Crystals that contain nitrogen: volume per atom, Fermi velocity and formation energy

This table contains calculated volume per atom, Fermi velocity and formation energy for 14 crystals that contain nitrogen. Method: revTPSS. Program: VASP.

```
crystal    structure  volume per atom (Å³)  mean Fermi velocity (×10⁵ m/s)  formation energy (eV/atom)
CdSiN2          R-3m                15.485                           2.404                      0.4689
CdGeN2          R-3m                16.306                           2.588                      0.7679
NbN      zinc blende                13.640                           3.595                     -0.5415
NbRuN2        P4/mmm                10.439                           4.382                     -0.1176
NbVN2         P4/mmm                10.067                           4.523                     -0.9259
WMoN2           Pmm2                10.131                           5.554                     -0.2490
MoSiN2        P4/mmm                 9.857                           5.966                      0.1345
TiNbCN           R3m                10.396                           6.376                     -1.2007
HfTiCN           R3m                10.906                           6.750                     -1.4748
ZrGeN2        P4/mmm                12.033                           7.064                     -0.6109
NbN        rock salt                10.966                           8.023                     -0.9075
ZrHfN2        P4/mmm                11.754                          10.051                     -1.8616
ZrN        rock salt                12.029                          10.219                     -1.8699
HfN        rock salt                11.473                          10.917                     -1.8641
```

Between volume per atom and Fermi velocity there is no evident correlation here. The volume per atom is largest for CdGeN2 (16.306 Å³) and smallest for MoSiN2 (9.857 Å³).